# Computed effective hole masses of crystals of space group C2/m

I ran PBEsol calculations in the unnamed plane-wave code for 9 crystals of space group C2/m, and the table gives the effective hole masses that came out of them. Unlike the other columns, the mean atomic mass follows from the formula alone.

| crystal | hole mass (mₑ) | mean atomic mass (u) |
|---|---|---|
| Mg2TiGeO6 | 0.97 | 26.5 |
| Cd4PbS5 | 0.46 | 81.7 |
| Ru3OsP8 | 0.34 | 61.8 |
| Nb2O5 | 1.94 | 38.0 |
| Y6AlInN8 | 0.68 | 49.2 |
| Sc3Al2InN6 | 0.29 | 32.3 |
| Cs3La2LuS6 | 0.68 | 87.0 |
| GaBiO3 | 1.84 | 65.3 |
| YS2 | 1.07 | 51.0 |

The largest effective hole mass in the table belongs to Nb2O5, at 1.94 mₑ, and the smallest to Sc3Al2InN6, at 0.29 mₑ. If I sort the crystals by mean atomic mass, the effective hole masses show no clear pattern along the list. The mean effective hole mass is 1.58 mₑ for the 3 crystals that contain oxygen and 0.59 mₑ for all other crystals here.